Crystals that contain carbon, calculated mean nearest-neighbour distance and maximum zone-centre phonon frequency without LO shift

This table holds calculated mean nearest-neighbour distance and maximum zone-centre phonon frequency without LO shift of 11 crystals that contain carbon. Method: AM05, program: SIESTA 5.4.2. The atomic mass column is taken from the chemical formula alone.

\begin{tabular}{lrrrr}
\hline
crystal & structure & mean nearest-neighbour distance (Å) & mean atomic mass (u) & max. phonon at Γ, no LO shift (cm⁻¹) \\
\hline
Li2CO3 & P6\_3/mcm & 1.58 & 12.31 & 1426.0 \\
SiC & wurtzite & 1.89 & 20.05 & 833.3 \\
WSiC2 & P6\_3mc & 1.93 & 58.99 & 795.9 \\
TiSiC2 & P6\_3mc & 1.94 & 24.99 & 802.4 \\
V2C & CdI2 type & 2.01 & 37.96 & 707.5 \\
Li2CS3 & P6\_3/mcm & 2.04 & 20.35 & 901.5 \\
Ga2CS & R3m & 2.07 & 45.88 & 626.2 \\
Ta2C & CdI2 type & 2.17 & 124.64 & 672.6 \\
Li2Se3C & P6\_3/mcm & 2.18 & 43.80 & 747.2 \\
Nb2C & CdI2 type & 2.18 & 65.94 & 646.0 \\
Zr2BC & R-3m & 2.36 & 51.32 & 613.5 \\
\hline
\end{tabular}

Li2CO3 has the highest maximum zone-centre phonon frequency without LO shift in the table, 1426.0 cm⁻¹, and Zr2BC the lowest, 613.5 cm⁻¹. The maximum zone-centre phonon frequency without LO shift and the mean nearest-neighbour distance tend to move in opposite directions: a higher maximum zone-centre phonon frequency without LO shift mostly comes with a smaller mean nearest-neighbour distance. An exception: Li2CS3 has a higher maximum zone-centre phonon frequency without LO shift than WSiC2 (901.5 cm⁻¹ against 795.9 cm⁻¹), while its mean nearest-neighbour distance is larger (2.04 Å against 1.93 Å). A further exception: Li2Se3C has a higher maximum zone-centre phonon frequency without LO shift than Ga2CS, 747.2 cm⁻¹ against 626.2 cm⁻¹, but its mean nearest-neighbour distance is larger, 2.18 Å against 2.07 Å. Replacing one element by the next in its group does not shift the maximum zone-centre phonon frequency without LO shift steadily: V2C 707.5 cm⁻¹, Nb2C 646.0 cm⁻¹, Ta2C 672.6 cm⁻¹. Averaged over the 3 crystals that contain lithium, the maximum zone-centre phonon frequency without LO shift is 1024.9 cm⁻¹. The remaining crystals average 712.2 cm⁻¹.